Calculated volume per atom, elastic constant C33 and bulk modulus of crystals of space group P3m1

For 7 crystals of space group P3m1, the volume per atom, elastic constant C33 and bulk modulus below were calculated with SevenNet-l3i5 using SevenNet.

| crystal | volume per atom (Å³) | C33 (GPa) | bulk modulus (GPa) |
|---|---|---|---|
| AlGa3In2Sb6 | 32.221 | 56.22 | 32 |
| AlGa3In2As6 | 25.734 | 100.41 | 55 |
| Si5GeSn2 | 24.518 | 112.24 | 58 |
| AlGa3In2P6 | 22.586 | 134.36 | 63 |
| InAuPdSn | 22.082 | 126.99 | 81 |
| HfTi2CN2 | 10.610 | 439.59 | 261 |
| TiCr4CN4 | 8.598 | 811.40 | 340 |

Ranking the crystals by bulk modulus reverses their ranking by volume per atom, with no exception. Down the group, the bulk modulus decreases step by step: AlGa3In2P6 63 GPa, AlGa3In2As6 55 GPa, AlGa3In2Sb6 32 GPa.

Not all of these crystals need be makeable. Calculations of this kind do not decide that, and some exist only on paper.